For 16 crystals that contain carbon, the density of states near the Fermi level and formation energy were computed with rev-vdW-DF2 in Quantum ESPRESSO 7.5, and the results appear in the table.

| crystal | structure | DOS within 0.2 eV of the Fermi level (states/eV per atom) | formation energy (eV/atom) |
|---|---|---|---|
| Ta2Ge2SnC | P3m1 | 0.534 | 0.342 |
| WC | R3m | 0.425 | −0.018 |
| CdTe2C | R3m | 0.474 | 0.787 |
| Ge2SnC | P3m1 | 0.440 | 0.471 |
| Au2Rh2CS | P4mm | 0.398 | 0.651 |
| AgAuB2C2 | P-3m1 | 0.234 | 0.323 |
| Si3Sn2Pb2C3 | P3m1 | 0.323 | 0.363 |
| Al4GeC2 | R3m | 0.272 | 0.088 |
| Hf2Si3Sn2C3 | R3m | 0.491 | 0.377 |
| ZrBeTeC | R3m | 0.708 | 0.246 |
| Si2SnPbC2 | P3m1 | 0.296 | 0.060 |
| GeSnPb2C2 | P3m1 | 0.225 | 1.031 |
| Si4Ge2PbC3 | P3m1 | 0.151 | 0.123 |
| TaSi4Ge2C3 | R3m | 0.342 | 0.092 |
| Si4Ge3SnC2 | R3m | 0.254 | 0.314 |
| GePbSeC | R3m | 0.363 | 0.359 |

The formation energies did not follow the densities of states near the Fermi level in any evident way. The density of states near the Fermi level ranged from 0.151 states/eV per atom for Si4Ge2PbC3 to 0.708 states/eV per atom for ZrBeTeC.